The table below collects the calculated mean nearest-neighbour distance and density of states near the Fermi level of 6 films with (10-10) faces, obtained with PBE in GPAW.

| crystal | crystal structure | film | mean nearest-neighbour distance (Å) | DOS within 0.2 eV of the Fermi level (states/eV per atom) |
|---|---|---|---|---|
| Sc3HfPb2(10-10) | – | 9 Å, Hf at the surface | 2.94 | 1.560 |
| GaSe(10-10) | NiAs type | 13.0 Å | 2.72 | 0.357 |
| ZrN(10-10) | NiAs type | 8.3 Å | 2.25 | 0.390 |
| NbN(10-10) | NiAs type | 10.3 Å | 2.17 | 0.500 |
| Zr2CN(10-10) | R-3m | 5.7 Å | 2.10 | 0.618 |
| Ti2CrN3(10-10) | P-3m1 | 5.2 Å | 1.91 | 0.448 |

Of the crystals listed, Sc3HfPb2(10-10) has the highest density of states near the Fermi level, 1.560 states/eV per atom, and GaSe(10-10) the lowest, 0.357 states/eV per atom. Judging from this table, the mean nearest-neighbour distance says little about the density of states near the Fermi level.